Calculated values of surface energy, density of states near the Fermi level and mean nearest-neighbour distance are reported here for 16 films with (100) faces. They were obtained with VASP at the PBE level.

```
crystal,crystal structure,film,surface energy (J/m²),DOS within 0.2 eV of the Fermi level (states/eV per atom),mean nearest-neighbour distance (Å)
CsRb(100),P4/mmm,10.4 Å,0.08,1.099,5.18
Ca6MgAu(100),C2/m,5.9 Å,0.56,1.015,3.14
LaSi(100),Cmcm,9.2 Å,1.23,0.894,2.76
MgMn2Ir(100),Ama2,4.5 Å,1.34,0.946,2.59
Sc2Ni2Sn(100),P4/mbm,7.1 Å,1.41,0.730,2.58
TiCu(100),P4/nmm,9.4 Å,1.99,0.871,2.58
TaNi3(100),Pmmn,8.5 Å,2.23,0.713,2.51
BaNi2As2(100),I4/mmm,4.2 Å,0.61,0.621,2.47
BaNi2P2(100),I4/mmm,5.9 Å,0.86,0.636,2.44
AlCo2Ni(100),I4/mmm,7.1 Å,2.19,1.278,2.44
AlNi2As(100),Pmn2_1,7.0 Å,1.38,0.518,2.34
CoNiSi4(100),Pmmn,7.6 Å,1.48,0.421,2.32
HfTiN2(100),P4/nmm,6.3 Å,2.62,0.541,2.08
Ti3CN2(100),P2_1/m,10.5 Å,2.90,0.411,2.02
Co2MoB4(100),Immm,7.6 Å,3.02,0.528,1.92
TiWO4(100),Cmmm,10.0 Å,0.95,0.486,1.92
```

The density of states near the Fermi level ranges from 0.411 states/eV per atom for Ti3CN2(100) to 1.278 states/eV per atom for AlCo2Ni(100). The density of states near the Fermi level and the mean nearest-neighbour distance are positively correlated in this set, in that a higher density of states near the Fermi level usually goes together with a larger mean nearest-neighbour distance. A comparison of AlCo2Ni(100) and LaSi(100) runs against this tendency. AlCo2Ni(100) has the higher density of states near the Fermi level of the two (1.278 states/eV per atom against 0.894 states/eV per atom), while its mean nearest-neighbour distance (2.44 Å) is smaller than that of LaSi(100) (2.76 Å).